Below are 12 crystals of three elements with their formation energy and density of states at the Fermi level, as calculated in VASP with PBE. Unlike the other columns, the mean atomic mass needs no calculation beyond the formula.

<table>
<tr><th>crystal</th><th>formation energy (eV/atom)</th><th>mean atomic mass (u)</th><th>DOS at the Fermi level (states/eV per atom)</th></tr>
<tr><td>MnWSb2 (P-3m1)</td><td>0.39</td><td>120.57</td><td>1.367</td></tr>
<tr><td>RuWSi (P-62m)</td><td>-0.23</td><td>104.33</td><td>1.135</td></tr>
<tr><td>HfTa3N4 (P4/mmm)</td><td>-1.07</td><td>97.17</td><td>0.403</td></tr>
<tr><td>ZnNiSn2 (P-3m1)</td><td>-0.14</td><td>90.37</td><td>0.417</td></tr>
<tr><td>Mn6PtIr (P-6m2)</td><td>-0.18</td><td>89.62</td><td>0.770</td></tr>
<tr><td>HfNbN2 (Pmmn)</td><td>-1.43</td><td>74.85</td><td>0.298</td></tr>
<tr><td>TiIrSi2 (Pmn2_1)</td><td>-0.58</td><td>74.06</td><td>0.600</td></tr>
<tr><td>V3Cu3Sn2 (P-6m2)</td><td>0.07</td><td>72.61</td><td>0.786</td></tr>
<tr><td>VWS4 (Cmmm)</td><td>-0.56</td><td>60.50</td><td>0.832</td></tr>
<tr><td>Zr2NbC3 (P-3m1)</td><td>-0.84</td><td>51.90</td><td>0.285</td></tr>
<tr><td>CoCuSi4 (R-3m)</td><td>-0.15</td><td>39.14</td><td>0.278</td></tr>
<tr><td>Al4GeC2 (R3m)</td><td>0.12</td><td>29.23</td><td>0.246</td></tr>
</table>

- The highest density of states at the Fermi level in the table belongs to MnWSb2 (1.367 states/eV per atom), the lowest density of states at the Fermi level to Al4GeC2 (0.246 states/eV per atom).
- There is a rough trend that the density of states at the Fermi level is higher where the mean atomic mass is higher.
- HfTa3N4 and VWS4 go the other way. Although the mean atomic mass of HfTa3N4 (97.17 u) is higher than that of VWS4 (60.50 u), the density of states at the Fermi level of HfTa3N4 (0.403 states/eV per atom) is lower than that of VWS4 (0.832 states/eV per atom).
- The mean density of states at the Fermi level is 1.111 states/eV per atom for the 3 crystals that contain tungsten and 0.454 states/eV per atom for all other crystals in the table.